## Computed elastic constant C12, transverse speed of sound and density for crystals of four elements

The table below has 7 crystals of four elements in it. The columns are elastic constant C12, transverse speed of sound and density. None of it is measured. It all comes from PBE runs in VASP.

```
crystal             C12 (GPa)  transverse speed of sound (km/s)  density (g/cm³)
YSc2InN4 (I-4m2)        106.1                             4.536              5.7
Mg5HgTe4Se2 (P3m1)       30.1                             1.751              4.3
MgZnIn4O8 (F-43m)       103.0                             3.100              6.1
Ca6BiPCl6 (P4/mmm)       12.0                             2.825              2.8
NaLi4Ag3S4 (P-43m)       33.2                             2.117              3.8
CsCdIBr2 (P4/mmm)        15.4                             1.495              4.6
Ba2LaNbO6 (Fm-3m)        65.3                             2.718              6.0
```

Put the density next to the elastic constant C12. Mostly, when one goes up, so does the other. The trend isn't perfect. Compare CsCdIBr2 with NaLi4Ag3S4. Density: 4.6 g/cm³ and 3.8 g/cm³. Elastic constant C12: 15.4 GPa and 33.2 GPa. So CsCdIBr2 has the higher density, but its elastic constant C12 is lower. The density of MgZnIn4O8 is 6.1 g/cm³. For Ba2LaNbO6 it's 6.0 g/cm³. Almost the same. But the elastic constant C12 is 103.0 GPa for one and 65.3 GPa for the other.